## A table of crystals that contain molybdenum and their density of states near the Fermi level and Fermi velocity

We calculated the density of states near the Fermi level and Fermi velocity for 7 crystals that contain molybdenum with optB88-vdW in CP2K, and the results are listed below. The crystal structures themselves come from an earlier relaxation with r2SCAN, a separate method. Unlike the other columns, the mean atomic mass is not calculated from the crystal structure but from the formula alone.

| crystal | structure | mean atomic mass (u) | DOS within 0.2 eV of the Fermi level (states/eV per atom) | mean Fermi velocity (×10⁵ m/s) |
|---|---|---|---|---|
| NbMo3 | R-3m | 95.19 | 0.5 | 7.308 |
| Pd2Mo | I4/mmm | 102.93 | 0.9 | 2.031 |
| GaMo | Cmcm | 82.84 | 0.8 | 3.731 |
| MoC | Cmcm | 53.98 | 0.5 | 5.814 |
| W3Mo | R-3m | 161.87 | 0.5 | 7.702 |
| NbMoN2 | R-3m | 54.22 | 0.7 | 4.988 |
| RuMo | WC type | 98.51 | 0.9 | 5.211 |

- The Fermi velocity runs from 2.031 ×10⁵ m/s for Pd2Mo up to 7.702 ×10⁵ m/s for W3Mo.
- As a general tendency, the Fermi velocity is lower where the density of states near the Fermi level is higher.
- The trend is not followed by RuMo and GaMo. The density of states near the Fermi level of RuMo is higher (0.9 states/eV per atom, against 0.8 states/eV per atom for GaMo), while the Fermi velocity of RuMo, at 5.211 ×10⁵ m/s, is higher than the 3.731 ×10⁵ m/s of GaMo.